In the table below are the densities of states near the Fermi level of 15 crystals that contain tellurium. These values were not taken from elsewhere but calculated by us with SCAN in GPAW 26.7.0. We took the crystal structures as relaxed earlier with PBE+D3(BJ). The mean atomic mass depends only on the formula, so it is not an outcome of the calculations.

```
crystal      structure  DOS within 0.2 eV of the Fermi level (states/eV per atom)  mean atomic mass (u)
NbTeSe          P6_3mc                                                       0.94                   100
ReTeS           P6_3mc                                                       0.73                   115
BiSbTe4          P-6m2                                                       0.68                   140
TaMoTeSe3         P3m1                                                       0.59                   107
SnTeS              R3m                                                       0.58                    93
SnTe2        CdI2 type                                                       0.50                   125
TiTe2        CdI2 type                                                       0.41                   101
PtMoTeSe3         P3m1                                                       0.40                   109
VSbTe4           P-6m2                                                       0.38                   114
HfMoTeSe3         P3m1                                                       0.35                   106
NbAlTe4           P2/m                                                       0.33                   105
HfTe2        CdI2 type                                                       0.25                   145
HfSnTe2Se2          Pm                                                       0.24                   118
HfSnTeSe3           Cm                                                       0.24                   110
ZrHf2Te2Se4       C2/m                                                       0.10                   113
```

The highest density of states near the Fermi level in the table belongs to NbTeSe (0.94 states/eV per atom), and the lowest to ZrHf2Te2Se4 (0.10 states/eV per atom). We see no clear relation between the mean atomic mass and the density of states near the Fermi level in this table. Although the mean atomic mass of ReTeS (115 u) is very close to that of ZrHf2Te2Se4 (113 u), the two differ clearly in density of states near the Fermi level, with 0.73 states/eV per atom against 0.10 states/eV per atom.